The table below lists band gaps for 8 crystals that contain boron, calculated with HSEsol in the unnamed plane-wave code. Before these calculations, the structures were relaxed with PBEsol, which is not the method used here. Unlike the other columns, the mean atomic mass was not calculated but derived from the formula.

| crystal | structure | mean atomic mass (u) | band gap (eV) |
|---|---|---|---|
| Al2GaTlBAs5 | R3m | 71 | 0.000 |
| Cd3BN3 | P4/mmm | 56 | 0.000 |
| LaNiBN | P4/nmm | 56 | 0.000 |
| GaBP2 | R3m | 36 | 0.977 |
| AlNiBN | P4/nmm | 28 | 0.000 |
| GaBO3 | R-3c | 26 | 6.117 |
| LiCuB2C2 | P-3m1 | 19 | 1.449 |
| B2PN | P3m1 | 17 | 0.925 |

A mean band gap of 0.231 eV is found for the 4 crystals that contain nitrogen, and one of 2.136 eV for the others. The data indicate that a lower mean atomic mass is usually found alongside a larger band gap. Compared with B2PN, GaBO3 has a larger band gap, 6.117 eV against 0.925 eV. Its mean atomic mass, however, is higher: 26 u against 17 u.